A comparison of lattice parameter a, band gap and density among crystals of space group Imma that contain oxygen

Here we give the lattice parameter a, band gap and density for 8 crystals of space group Imma that contain oxygen. These are calculated values, obtained with AM05 in SIESTA. The mean atomic mass is not a calculated result. It follows directly from the chemical formula.

```
crystal   mean atomic mass (u)   a (Å)  band gap (eV)  density (g/cm³)
BaPbO3                    78.5  6.0845           0.18            7.999
SrHfO3                    62.8  5.7694           3.92            7.686
LaAlO3                    42.8  5.3522           3.64            6.536
MgZnSnO4                  38.9  6.1194           0.86            5.556
BaYO3                     54.8  6.1241           0.00            5.468
Mg2SnO4                   33.0  6.1147           2.40            4.587
MgZnSiO4                  26.0  5.7163           3.13            4.481
Ca3SiO                    32.9  6.6073           0.00            2.670
```

On the whole, the larger the band gap, the smaller the lattice parameter a. Compare SrHfO3 and LaAlO3. The band gap of SrHfO3 (3.92 eV) is larger than that of LaAlO3 (3.64 eV), but the lattice parameter a of SrHfO3 (5.7694 Å) is larger than that of LaAlO3 (5.3522 Å).